## Distance to the site's neighbours and density of states near the Fermi level of point defects in crystals that contain antimony

Below are the distance to the site's neighbours and density of states near the Fermi level of 11 point defects in crystals that contain antimony. All values were calculated with PBE using GPAW.

```
crystal     crystal structure                                               defect  mean distance to neighbours (Å)  DOS within 0.4 eV of the Fermi level (states/eV per atom)
InB3Sb2P2                  Pm                                             12.5% Se                           2.0177                                                        0.3
Cu3SbS4                 I-42m                                             16.7% Zn                           2.3730                                                        0.4
GaBSb2                    R3m                                               25% Ge                           2.6584                                                        0.2
AlGa3Sb3As               P3m1                                             8.33% Se                           2.6613                                                        0.1
Ga3Sb2As                 P3m1                           Se-doped, cell of 24 atoms                           2.6636                                                        0.1
GaInSbAs                 P3m1                                               25% Sn                           2.7832                                                        0.2
LiZnSb                 P4/nmm      25% Ge, +0.5% biaxial strain in the (100) plane                           2.8188                                                        0.2
Cu2Sb                  P4/nmm                           Bi-doped, cell of 24 atoms                           2.8592                                                        0.3
SbAs4                    C2/m                           Si-doped, cell of 30 atoms                           2.8707                                                        0.2
NbSbSe4                     –                                      16.7% Pb, sheet                           3.0024                                                        0.3
LaSb2As3                 Amm2  16.7% Sn, +1.5% biaxial strain in the (10-10) plane                           3.0567                                                        0.5
```

Put side by side, the density of states near the Fermi level and distance to the site's neighbours values show no clear pattern. The distance to the site's neighbours ranges from 2.0177 Å for InB3Sb2P2 with 12.5% Se up to 3.0567 Å for LaSb2As3 with 16.7% Sn.